The following table contains calculated values of ionisation energy, minimum direct gap and electron affinity for 13 films with (110) faces. The calculations were carried out in GPAW with LDA. The crystal structures used here had been relaxed beforehand with a different method, r2SCAN.

```
crystal      crystal structure              film  ionisation energy (eV)  minimum direct gap (eV)  electron affinity (eV)
ZnS(110)           zinc blende            11.6 Å                   6.289                     2.23                   4.056
HfSnS4(110)               Imma             5.1 Å                   6.191                     1.18                   5.100
ZnSe(110)          zinc blende             8.0 Å                   5.907                     1.76                   4.149
TlI(110)             CsCl type            14.9 Å                   5.744                     1.84                   4.141
RbBr(110)            rock salt            12.4 Å                   5.613                     3.48                   2.132
HgSe(110)          zinc blende             6.5 Å                   5.519                     0.61                   4.913
BAs(110)           zinc blende            16.9 Å                   5.320                     1.45                   5.069
InAs(110)          zinc blende             4.3 Å                   5.213                     1.78                   3.692
HgTe(110)          zinc blende            11.5 Å                   5.094                     0.33                   4.760
SnC(110)           zinc blende   9.0 Å, H-capped                   4.654                     1.79                   2.906
TiCoBi(110)       half-Heusler             8.4 Å                   4.487                     0.26                   4.233
SiGe(110)          zinc blende  21.8 Å, H-capped                   4.367                     0.80                   3.607
C(110)                 diamond   8.8 Å, H-capped                   3.317                     2.16                   1.158
```

- The largest minimum direct gap in the table is found for RbBr(110) (3.48 eV), and the smallest minimum direct gap for TiCoBi(110) (0.26 eV).
- It can be seen that electron affinity and minimum direct gap mostly run in opposite directions: the crystals with a larger electron affinity usually have a smaller minimum direct gap.
- The trend does not hold everywhere. Compared with TiCoBi(110), HfSnS4(110) has a larger electron affinity (5.100 eV against 4.233 eV), but its minimum direct gap is larger (1.18 eV against 0.26 eV).